The table summarizes the formation energy and mean nearest-neighbour distance computed for 11 crystals of two elements, using the PET-MAD-S 1.6 method as implemented in UPET.

```
crystal             formation energy (eV/atom)  mean nearest-neighbour distance (Å)
SiGe5 (I-4m2)                             0.00                                2.433
SiSn (P6_3mc)                             0.17                                2.610
NbW7 (P-4m2)                              0.09                                2.615
BaIn3 (Cu3Au type)                       -0.36                                3.530
Si3Ge (C2)                                0.20                                2.347
PtSn (NiAs type)                         -0.61                                2.746
Mg3Ru2 (P4_132)                          -0.15                                2.692
Ge9Sn (Imm2)                              0.02                                2.479
Ca3Ga (Fm-3m)                            -0.15                                3.392
Sr3In (Fm-3m)                            -0.20                                3.712
CaSn (Cmcm)                              -0.76                                3.091
```

A larger mean nearest-neighbour distance is generally accompanied by a lower formation energy, although the trend is not strict. An exception is provided by Sr3In and CaSn: Sr3In has the larger mean nearest-neighbour distance (3.712 Å against 3.091 Å), yet its formation energy is higher (-0.20 eV/atom against -0.76 eV/atom). The highest formation energy is found for Si3Ge (0.20 eV/atom), the lowest for CaSn (-0.76 eV/atom). Averaged over the 3 crystals that contain silicon, the formation energy amounts to 0.12 eV/atom. The average over the rest of the table is -0.27 eV/atom.